# Mean nearest-neighbour distance and Fermi velocity in crystals that contain silver

Listed here are 18 crystals that contain silver with their mean nearest-neighbour distance and Fermi velocity, as calculated with PBEsol in the unnamed code.

| crystal | structure | mean nearest-neighbour distance (Å) | mean Fermi velocity (×10⁵ m/s) |
|---|---|---|---|
| InAgS2 | P3m1 | 2.454 | 2.2 |
| NiAgW2 | Pmmm | 2.577 | 3.7 |
| AgRhRu2 | P3m1 | 2.628 | 4.1 |
| Ti2CuAg | P4mm | 2.660 | 3.9 |
| NiAg | I4_1/amd | 2.661 | 2.2 |
| Al2CuAg | Heusler | 2.667 | 9.0 |
| TiAgRhRu | F-43m | 2.668 | 2.3 |
| TaAg2W | Imm2 | 2.671 | 2.7 |
| TiAgIrRu | P3m1 | 2.676 | 2.5 |
| Ag2Au | antifluorite | 2.706 | 10.8 |
| AgRu | R-3m | 2.710 | 3.7 |
| AgPd | P4/mmm | 2.784 | 7.1 |
| GaAg3 | P-3m1 | 2.801 | 10.5 |
| TiAg3 | P4/mmm | 2.820 | 3.9 |
| InAg | P-3m1 | 2.872 | 10.2 |
| AgAu3 | I4/mmm | 2.878 | 12.2 |
| InAgAu2 | I-4m2 | 2.886 | 10.9 |
| InAgSn | Amm2 | 2.981 | 11.1 |

I find the largest mean nearest-neighbour distance for InAgSn and the smallest for InAgS2, at 2.981 Å and 2.454 Å respectively. On the whole, the Fermi velocity is higher where the mean nearest-neighbour distance is larger. The Fermi velocity of TiAgIrRu is lower than that of AgRhRu2 (2.5 ×10⁵ m/s against 4.1 ×10⁵ m/s), even though TiAgIrRu has the larger mean nearest-neighbour distance (2.676 Å against 2.628 Å). Compare GaAg3 and TiAg3: similar mean nearest-neighbour distance, 2.801 Å and 2.820 Å, but distinctly different Fermi velocity, 10.5 ×10⁵ m/s and 3.9 ×10⁵ m/s.